### Calculated band gaps of crystals that contain gallium

The table lists the band gaps of 6 crystals that contain gallium, calculated with AM05 in VASP. The calculations used structures previously relaxed with HSE06. The mean atomic mass is derived from the formula of each crystal and is not a calculated quantity.

| crystal | mean atomic mass (u) | band gap (eV) |
|---|---|---|
| GaCdAsS (R3m) | 72.28 | 0.50 |
| AlGaCd2As2S2 (Pm) | 66.94 | 0.86 |
| GaCuO2 (R-3m) | 41.32 | 0.99 |
| AlGaCu2O4 (P2/m) | 35.97 | 1.49 |
| AlGaCu2O4 (P2/c) | 35.97 | 1.49 |
| ZnGa2O4 (spinel) | 38.40 | 2.63 |

Where the mean atomic mass is higher, the band gap is usually smaller. The tendency does not hold for ZnGa2O4 and AlGaCu2O4 (P2/m). Although ZnGa2O4 has the higher mean atomic mass, 38.40 u compared with 35.97 u, its band gap of 2.63 eV is larger than the 1.49 eV of AlGaCu2O4 (P2/m). The band gap ranges from 0.50 eV for GaCdAsS to 2.63 eV for ZnGa2O4.

Band gaps calculated with AM05 are usually smaller than measured ones. The results do not indicate which of these crystals can actually be made. Some of them have so far only been proposed on paper.